Results for crystals of space group P31m: band gap, effective electron mass, effective hole mass and Poisson's ratio

For 16 crystals of space group P31m, the table gives the band gap, effective electron mass, effective hole mass and Poisson's ratio. The values come from calculations with PBEsol, carried out in the unnamed code.

| crystal | band gap (eV) | electron mass (mₑ) | hole mass (mₑ) | Poisson's ratio |
|---|---|---|---|---|
| B6SbP5 | 0.9 | 0.4 | 0.4 | 0.145 |
| GaB5P6 | 0.8 | 0.3 | 0.3 | 0.166 |
| Si3GePb2C6 | 1.2 | 0.4 | 0.4 | 0.213 |
| Al3Ga2InP6 | 1.5 | 0.3 | 0.3 | 0.274 |
| AlGa2In3P6 | 1.0 | 0.1 | 0.2 | 0.279 |
| Al5InP6 | 1.7 | 0.3 | 0.4 | 0.285 |
| GaIn5P6 | 0.7 | 0.1 | 0.2 | 0.287 |
| Al2GaIn3N6 | 0.8 | 0.1 | 0.3 | 0.299 |
| AlGa2In3N6 | 0.6 | 0.1 | 0.3 | 0.300 |
| Sc3Al3Ga5BN12 | 2.3 | 0.3 | 0.8 | 0.332 |
| Mg3Zn2CdTe6 | 1.3 | 0.1 | 0.3 | 0.342 |
| Mg2ZnCd3Te6 | 1.2 | 0.1 | 0.3 | 0.347 |
| Mg3ZnCd2Te6 | 1.3 | 0.1 | 0.3 | 0.349 |
| Mg3Zn2CdSe6 | 1.5 | 0.1 | 0.3 | 0.351 |
| ZnCd5SeS5 | 1.0 | 0.1 | 0.3 | 0.361 |
| Cd6SeS5 | 1.0 | 0.1 | 0.3 | 0.370 |

At 0.370, the Poisson's ratio of Cd6SeS5 is the highest in the table. At the other end stands B6SbP5, with 0.145. On the whole, the crystals with the larger effective electron mass are those with the lower Poisson's ratio. Compare Sc3Al3Ga5BN12 with AlGa2In3P6. The effective electron mass is 0.3 mₑ for Sc3Al3Ga5BN12 and 0.1 mₑ for AlGa2In3P6. The Poisson's ratio, however, is 0.332 for Sc3Al3Ga5BN12 and 0.279 for AlGa2In3P6, so it is higher for Sc3Al3Ga5BN12.